Values of volume per atom and density calculated for crystals of four elements

Below are the volume per atom and density of 15 crystals of four elements, obtained from PBE calculations in the unnamed code. The mean atomic mass requires no calculation, since the formula alone fixes it.

```
crystal	structure	volume per atom (Å³)	mean atomic mass (u)	density (g/cm³)
Si3SnSe7S	P1	28.7	65.7	3.8
AlInAsP	P3m1	24.9	61.9	4.1
MgRuBiP	R3m	22.1	91.3	6.9
TaWMo2As4	Pmm2	16.7	107.0	10.7
Ta2NbPO10	Amm2	15.6	46.1	4.9
ZrNiPtSi2	I-4m2	15.1	80.2	8.8
GaInSbN3	I4mm	13.6	58.1	7.1
Mn6GaAuC2	P4/mmm	11.9	62.0	8.7
YScGa2N4	Cm	11.8	41.2	5.8
YSc2AlN4	R3m	11.5	32.7	4.7
MnCoNiCu	P4mm	11.4	59.0	8.6
Ti2GeSnO8	Immm	10.9	34.6	5.3
Nb3CrC2N2	P-6m2	10.5	47.8	7.6
NbVRu2N4	Cm	10.0	50.3	8.3
FeCoNi4B6	Cm	8.0	34.5	7.2
```

Among these crystals, the volume per atom is largest for Si3SnSe7S (28.7 Å³) and smallest for FeCoNi4B6 (8.0 Å³). Ordered by mean atomic mass, the crystals fall roughly into the same order of volume per atom.

One departure from this trend concerns MnCoNiCu and Ta2NbPO10. Although the mean atomic mass of MnCoNiCu is higher (59.0 u versus 46.1 u), its volume per atom is smaller (11.4 Å³ versus 15.6 Å³). Averaged over the 3 crystals that contain phosphorus, the volume per atom is 20.9 Å³, against 13.3 Å³ for the rest. The mean atomic mass is 61.9 u for AlInAsP and 62.0 u for Mn6GaAuC2, nearly equal, whereas the volume per atom is clearly different at 24.9 Å³ and 11.9 Å³ respectively.

Some of the crystals considered exist only on paper, and calculations of this kind cannot show whether all of them can be made.